The following table collects the Debye temperature and formation energy for 12 crystals that contain barium. Every entry comes from a calculation with PBE in VASP.

```
crystal	elastic Debye temperature (K)	formation energy (eV/atom)
Ba2GaSbO6 (P4/mmm)	496.94	-2.117
BaNa2MgPNO8 (P3)	465.08	-1.911
Ba2YbSbO6 (Fm-3m)	457.69	-2.714
Ba2HfPbO6 (Fm-3m)	406.93	-2.555
Ba2TaBiO6 (Fm-3m)	339.18	-2.525
Ba2TaBiO6 (C2/m)	319.93	-2.540
BaCd3O4 (Pm-3m)	303.28	-1.214
BaCNClO (P2_1/m)	249.37	-1.622
K2BaS2 (P-3m1)	222.26	-1.435
BaS2 (C2/c)	207.36	-1.453
BaAgBi (P6_3/mmc)	172.43	-0.681
Ba2Te3 (I4_1md)	126.34	-1.359
```

Comparing the columns, crystals with a higher formation energy mostly have a lower Debye temperature. A departure from this is found for Ba2GaSbO6 and Ba2HfPbO6. Although the formation energy of Ba2GaSbO6 is higher (−2.117 eV/atom versus −2.555 eV/atom), its Debye temperature is higher (496.94 K versus 406.93 K). If we pick out the 8 crystals that contain oxygen, their mean formation energy is −2.150 eV/atom, compared with −1.232 eV/atom for the remaining ones.